The following table contains calculated lattice parameter c, transverse speed of sound and elastic constant C44 for 6 crystals of the WC type. The calculations used LDA as implemented in SIESTA.

```
crystal  c (Å)  transverse speed of sound (km/s)  C44 (GPa)
TaN      2.850                              4.17     272.23
NbN      2.846                              5.29     244.86
HfS      3.382                              3.17     168.88
ZrS      3.412                              4.06     150.38
MoN      2.816                              4.58     143.28
SnS      3.750                              1.82      25.44
```

Crystals with a higher transverse speed of sound generally have a smaller lattice parameter c. NbN and MoN are one exception. NbN has the higher transverse speed of sound of the two, 5.29 km/s compared with 4.58 km/s, while its lattice parameter c, 2.846 Å, is larger than that of MoN, 2.816 Å.